For 11 crystals that contain gold, the formation energy, mean nearest-neighbour distance and density were calculated with PET-OMat-S using UPET 0.3.1. The values are given below. No calculation is needed for the mean atomic mass, which is fixed by the formula of each crystal.

```
crystal        structure  formation energy (eV/atom)  mean atomic mass (u)  mean nearest-neighbour distance (Å)  density (g/cm³)
ScAuGe            P4_222                      -0.339                   105                                 2.77              7.9
CdAuSn2            P-3m1                      -0.097                   137                                 2.87              8.5
MgAuN       half-Heusler                       0.327                    78                                 2.42              9.0
LiCdAuSn           F-43m                      -0.259                   109                                 2.96              9.1
CuAuSn2             Pmma                      -0.099                   124                                 2.72              9.5
Al4AgAu2Pt          P2_1                      -0.461                   101                                 2.58              9.7
CuAuP             P4/nmm                       0.227                    97                                 2.37             10.0
In2AuPd2            P3m1                      -0.403                   128                                 2.72             10.6
Au2B3           P6_3/mmc                       0.683                    85                                 2.07             11.8
InNi2Au2            P3m1                       0.180                   125                                 2.67             12.8
AuIr             WC type                       0.412                   195                                 2.79             20.0
```

On the whole, mean nearest-neighbour distance increases along with mean atomic mass: where the mean atomic mass is higher, the mean nearest-neighbour distance is usually larger too. An exception is found for In2AuPd2 and LiCdAuSn: In2AuPd2 has the higher mean atomic mass of the two (128 u against 109 u), yet its mean nearest-neighbour distance is smaller (2.72 Å against 2.96 Å). Of all entries, LiCdAuSn has the largest mean nearest-neighbour distance, at 2.96 Å, while Au2B3 has the smallest mean nearest-neighbour distance, at 2.07 Å.